### Calculated formation energy, maximum zone-centre phonon frequency without LO shift and mean nearest-neighbour distance for crystals of two elements

For 11 crystals of two elements I calculated the formation energy, maximum zone-centre phonon frequency without LO shift and mean nearest-neighbour distance with MACE-MPA-0, using MACE 0.3.16, and collected the results in the table below. Unlike the other columns, the mean atomic mass is simply worked out from the formula.

```
crystal,structure,formation energy (eV/atom),mean atomic mass (u),"max. phonon at Γ, no LO shift (cm⁻¹)",mean nearest-neighbour distance (Å)
AuSn3,I4/mmm,0.0309,138,106.6,3.2528
ZrNb3,P2/m,0.0529,92,156.0,2.8412
NbW,Cmme,-0.0355,138,212.6,2.7652
V2Te3,R-3,-0.3297,97,182.8,2.7495
ZrP,P6_3/mmc,-1.3787,61,356.8,2.6235
Ti5Ni3,P4/mmm,-0.3014,52,288.5,2.6158
Si2Sn3,R3m,0.1369,82,364.8,2.5835
Fe5Ni,P-3m1,0.0916,56,204.8,2.5399
CoCu4,C2/m,0.1011,63,223.1,2.5145
Co2Mo,cubic Laves,0.0413,71,289.8,2.4713
Ge2O3,P2_1/c,-1.4928,39,603.4,1.9225
```

As a rough rule, crystals with a larger mean nearest-neighbour distance here tend to have a lower maximum zone-centre phonon frequency without LO shift, though not in every case. ZrP and Fe5Ni go against the trend. The mean nearest-neighbour distance is larger for ZrP (2.6235 Å versus 2.5399 Å), but the maximum zone-centre phonon frequency without LO shift of ZrP (356.8 cm⁻¹) is higher than that of Fe5Ni (204.8 cm⁻¹). Si2Sn3 and CoCu4 are also an exception. The mean nearest-neighbour distance of Si2Sn3 (2.5835 Å) is larger than that of CoCu4 (2.5145 Å), and still the maximum zone-centre phonon frequency without LO shift of Si2Sn3 (364.8 cm⁻¹) is higher than the 223.1 cm⁻¹ of CoCu4. If you sort by maximum zone-centre phonon frequency without LO shift, Ge2O3 comes out on top with 603.4 cm⁻¹ and AuSn3 at the bottom with 106.6 cm⁻¹.